## Calculated lattice parameter c and mean nearest-neighbour distance of crystals of space group I4/mcm that contain germanium

Using SevenNet, I obtained the lattice parameter c and mean nearest-neighbour distance of 6 crystals of space group I4/mcm that contain germanium at the SevenNet-0 level. These calculated values are listed in the table.

```
crystal  c (Å)  mean nearest-neighbour distance (Å)
Ir3Ge     8.09                                 2.55
Pd3Ge     8.26                                 2.58
Hf2Ge     5.29                                 2.78
FeGe2     8.36                                 2.53
Pt3Ge     8.08                                 2.59
PdGe2     5.70                                 2.63
```

I observe a general tendency for the lattice parameter c to be smaller in crystals whose mean nearest-neighbour distance is larger, with some exceptions. I find a departure from this tendency in Pd3Ge and Ir3Ge. The mean nearest-neighbour distance is 2.58 Å for Pd3Ge and 2.55 Å for Ir3Ge, so it is larger for Pd3Ge, yet the lattice parameter c of Pd3Ge, 8.26 Å, is larger than the 8.09 Å of Ir3Ge. I find the largest mean nearest-neighbour distance for Hf2Ge (2.78 Å) and the smallest mean nearest-neighbour distance for FeGe2 (2.53 Å).